Below are the density of states near the Fermi level, minimum optical phonon frequency and Young's modulus for 10 crystals of four elements. I computed every value with PBEsol in the unnamed plane-wave code.

```
crystal      structure  DOS within 0.2 eV of the Fermi level (states/eV per atom)  min. optical phonon at Γ (cm⁻¹)  Young's modulus (GPa)
LaPt2SiGe         Pmm2                                                        0.5                             41.8                 121.82
TiAl2Mo3C2        P3m1                                                        0.4                             84.9                 313.81
HfNbV2N4         P-6m2                                                        0.3                             92.2                 465.46
Ta2NbSi2Ge4       C222                                                        0.4                             93.9                 309.04
HfVWC2             R3m                                                        0.3                            102.7                 387.18
HfNbMo2N4         P2/m                                                        0.4                            111.5                 486.36
CoNi3Si2Ge2         Pm                                                        0.3                            125.3                 194.68
HfNbCN          I4_1md                                                        0.3                            151.3                 465.75
TiV2MoN4          P3m1                                                        0.5                            159.4                 572.09
RuW2MoC4          Pmm2                                                        0.4                            166.4                 623.47
```

Where the minimum optical phonon frequency is higher, the Young's modulus is usually higher too. The rule is not strict. Compare CoNi3Si2Ge2 and HfNbV2N4. The minimum optical phonon frequency of CoNi3Si2Ge2 is higher (125.3 cm⁻¹ against 92.2 cm⁻¹), and still its Young's modulus is lower (194.68 GPa against 465.46 GPa). Mean minimum optical phonon frequency: 87.0 cm⁻¹ over the 3 crystals that contain germanium, 124.1 cm⁻¹ over all others.